### The formation energy, effective hole mass, effective electron mass and density of crystals that contain nitrogen

The 11 crystals that contain nitrogen in the table below were calculated with PBEsol in VASP 6.6.1, and for each we give the formation energy, effective hole mass, effective electron mass and density.

| crystal | structure | formation energy (eV/atom) | hole mass (mₑ) | electron mass (mₑ) | density (g/cm³) |
|---|---|---|---|---|---|
| Mg3ZnW4N8 | C2/m | -0.92 | 0.428 | 0.696 | 10.570 |
| CdN2 | Pna2_1 | 0.66 | 1.103 | 1.195 | 6.514 |
| AlGa2In3N6 | P31m | -0.39 | 0.250 | 0.091 | 6.224 |
| GaN | zinc blende | -0.62 | 0.352 | 0.158 | 6.118 |
| YGa4InN6 | P3m1 | -0.57 | 0.596 | 0.144 | 6.011 |
| Y2Sc2GaN5 | C2/m | -1.52 | 0.468 | 0.304 | 5.530 |
| AlGa2N3 | I-4m2 | -0.91 | 0.463 | 0.212 | 5.215 |
| YSc3Ga2N6 | Cm | -1.33 | 0.848 | 0.299 | 4.620 |
| Sc3Al2N5 | R-3m | -1.74 | 0.440 | 0.318 | 4.279 |
| Y2Al3B3N8 | Pm | -1.03 | 1.467 | 1.095 | 4.123 |
| K2Li2HfTiN4 | I-42m | -0.95 | 1.009 | 0.749 | 3.889 |

At the top end of the effective hole mass values sits Y2Al3B3N8 with 1.467 mₑ. At the bottom end is AlGa2In3N6 with 0.250 mₑ. Broadly, where the effective hole mass is larger, the effective electron mass is larger too. Compare YGa4InN6 and Mg3ZnW4N8. YGa4InN6 has the larger effective hole mass, 0.596 mₑ against 0.428 mₑ, yet the effective electron mass of YGa4InN6, at 0.144 mₑ, is smaller than the 0.696 mₑ of Mg3ZnW4N8. A second exception is YSc3Ga2N6, which has a larger effective hole mass than Sc3Al2N5 (0.848 mₑ against 0.440 mₑ), yet its effective electron mass is smaller than that of Sc3Al2N5 (0.299 mₑ against 0.318 mₑ). Of the crystals listed, 6 contain gallium. Their effective hole mass averages 0.496 mₑ, against 0.889 mₑ for the remaining ones.